# Density and formation energy across a set of crystals that contain tin

Below are the density and formation energy of 10 crystals that contain tin. All values were calculated with PBEsol using VASP.

```
crystal            density (g/cm³)  formation energy (eV/atom)
Nb2SnO6 (P-3m1)               6.56                     -2.2860
La4Sn2Pb (I-42d)              7.28                     -0.7432
SnPb2TeS2 (C2/c)              7.27                     -0.4175
SiSnSb2 (P4/mmm)              6.92                      0.2502
SnPb3Se2S2 (Pmm2)             7.47                     -0.5132
LuRe6Sn6 (P6/mmm)            13.88                      0.2084
ZrMoSnC (Pmm2)                7.05                      0.6903
Ge3SnO8 (C2)                  4.23                     -1.6178
TaSnC2 (P6_3mc)               8.90                      0.5328
Ge4Sn5PbC2 (C2)               6.34                      0.5238
```

Knowing the density of a crystal in this table tells us little about its formation energy.

Keep in mind that these results say nothing about whether every crystal here can actually be made. Some exist only on paper.